Calculated band gap and electron affinity of films with (100) faces

This table covers 9 films with (100) faces. For each it gives band gap and electron affinity, as calculated with PBE0@PBE using GPAW. The crystal structures used here were relaxed beforehand with LDA.

```
crystal,crystal structure,film,band gap (eV),electron affinity (eV)
IrSbS(100),Pmn2_1,3.8 Å,1.4,4.22
Ga2InAs3(100),Imm2,6.1 Å,1.5,4.15
ZnO(100),P4_2/mnm,8.3 Å,3.7,3.77
Li2Bi2Se3S(100),Imm2,8.4 Å,1.8,3.66
Al2InAs3(100),I-4m2,4.1 Å,3.0,3.12
AlGaO3(100),C2/m,11.5 Å,5.9,2.57
CO2(100),P4_12_12,8.0 Å,7.3,2.55
ZrHfO4(100),Pmmn,3.5 Å,6.2,1.30
HfO2(100),P4_2/nmc,3.5 Å,6.4,1.14
```

Where the electron affinity is larger, the band gap is mostly smaller. ZnO(100) and Li2Bi2Se3S(100) go against this. The electron affinity of ZnO(100) is larger, 3.77 eV against 3.66 eV. Yet its band gap is larger, 3.7 eV against 1.8 eV. Of these crystals, 5 contain oxygen. Their mean electron affinity is 2.27 eV, against 3.79 eV for the others.